### Crystals of space group C2/m: effective electron mass and minimum direct gap

This file covers 10 crystals of space group C2/m. Their effective electron mass and minimum direct gap are results of calculations with PBE in CP2K 2026.2, not measured values. Structural relaxation was carried out separately, with r2SCAN, before the properties were computed. The mean atomic mass is determined by the formula and is therefore independent of the method used.

```
crystal      mean atomic mass (u)  electron mass (mₑ)  minimum direct gap (eV)
Y3In4N7                     58.86                0.16                    1.277
YSc2In3N6                   50.61                0.20                    1.998
Y3Ga4N7                     45.98                0.21                    1.765
Ga2O3                       37.49                0.24                    2.332
Zn2Pb3Te4Se                134.17                0.27                    0.385
Mg4Zn3O7                    28.95                0.29                    2.954
ScTaPb2O6                   73.63                0.30                    2.372
Y3Al4N7                     33.76                0.35                    1.769
La4Y2O9                     58.50                1.03                    3.924
Sr2NiTeO6                   45.75                1.27                    1.065
```

Within the present data, the effective electron mass gives little indication of the minimum direct gap. Whether all of these crystals can be made is beyond what such calculations show, and some of them exist only on paper.